# Survey of crystals of space group P3m1 with respect to Fermi velocities

Calculations with LDA in Elk 10.4.9 were carried out for 11 crystals of space group P3m1. The table gives the resulting Fermi velocities. All calculations were performed on structures that had been relaxed beforehand with PBEsol. Unlike the other columns, the mean atomic mass is derived from the formula alone and was not calculated.

```
crystal  mean atomic mass (u)  mean Fermi velocity (×10⁵ m/s)
Nb2CN                      53                            3.65
AlBSbAs                    59                            5.27
AlBBiAs                    80                            8.72
TaVC                       81                            2.53
TiWN                       82                            5.43
InAgSe2                    95                            2.85
Ta2CN                      97                            3.67
HfWCN                      97                            3.69
WMoC                       97                            6.58
AgInTe2                   119                            2.85
Ag2AuSn                   133                           11.13
```

No crystal in the table exceeds the Fermi velocity of Ag2AuSn, which is 11.13 ×10⁵ m/s, and none falls below that of TaVC, which is 2.53 ×10⁵ m/s. Sorting the crystals by Fermi velocity does not bring out any consistent trend in the mean atomic mass. For Nb2CN and HfWCN, the Fermi velocity values of 3.65 ×10⁵ m/s and 3.69 ×10⁵ m/s are nearly equal, whereas the mean atomic mass values of 53 u and 97 u are not.